Calculations with optB88-vdW in SIESTA 5.4.2 were carried out for 10 single layers. The table lists the resulting ionisation energy, minimum direct gap and electron affinity. The crystal structures had been relaxed with r2SCAN+D3(BJ) beforehand.

| crystal | ionisation energy (eV) | minimum direct gap (eV) | electron affinity (eV) |
|---|---|---|---|
| ZrHf3Se8 | 5.92 | 0.704 | 5.232 |
| HfSeS | 6.14 | 0.967 | 5.216 |
| PtSn2S6 | 6.41 | 1.944 | 4.927 |
| BiSbTe2Se | 5.34 | 1.117 | 4.543 |
| Bi2Se3 | 5.76 | 1.306 | 4.501 |
| WMoS4 | 6.09 | 1.759 | 4.389 |
| Nb2SeS3Br4 | 5.76 | 1.477 | 4.308 |
| AsPO4 | 8.72 | 4.487 | 4.228 |
| MoSe2 | 5.64 | 1.483 | 4.156 |
| AlSe | 5.22 | 2.908 | 3.428 |

ZrHf3Se8 came out with the largest electron affinity, 5.232 eV. At the other end, AlSe gave 3.428 eV. Crystals with a larger electron affinity generally had a smaller minimum direct gap. Against the tendency, PtSn2S6 shows a larger electron affinity than Nb2SeS3Br4 (4.927 eV vs. 4.308 eV), while its minimum direct gap is larger (1.944 eV vs. 1.477 eV). AsPO4 (4.228 eV) and MoSe2 (4.156 eV) were nearly equal in electron affinity. The minimum direct gap, however, was 4.487 eV for AsPO4 and 1.483 eV for MoSe2.